For 10 crystals of space group Pmn2_1 we calculated the mean nearest-neighbour distance and density with PET-OMAD-S, using UPET, and the results are collected in the table below. The column of mean atomic masses is derived from the formulas, not from the calculations.

| crystal | mean nearest-neighbour distance (Å) | mean atomic mass (u) | density (g/cm³) |
|---|---|---|---|
| InPd2Sb | 2.674 | 112.36 | 9.8 |
| HfNiGe2 | 2.469 | 95.61 | 10.1 |
| Ti2PdPtSi2 | 2.468 | 75.57 | 8.7 |
| GaCuSe2 | 2.367 | 72.80 | 5.6 |
| In2PN | 2.260 | 68.66 | 5.7 |
| HfWO5 | 1.892 | 63.19 | 7.4 |
| HfVB2 | 2.081 | 62.76 | 9.7 |
| ZnCdO2 | 2.017 | 52.45 | 6.4 |
| ZrVSi2 | 2.500 | 49.58 | 5.5 |
| Si3Ge | 2.360 | 39.22 | 3.2 |

The density tends to follow the mean atomic mass, being higher for most crystals whose mean atomic mass is higher. A counterexample is GaCuSe2, whose mean atomic mass (72.80 u) is higher than that of HfVB2 (62.76 u) but whose density (5.6 g/cm³) is lower than the value for HfVB2 (9.7 g/cm³). Density is the mean atomic mass divided by the volume per atom, and this explains why GaCuSe2 is less dense than HfVB2 despite its heavier atoms: each atom takes up more room, 21.694 Å³ compared with 10.767 Å³. The density is highest for HfNiGe2 (10.1 g/cm³) and lowest for Si3Ge (3.2 g/cm³).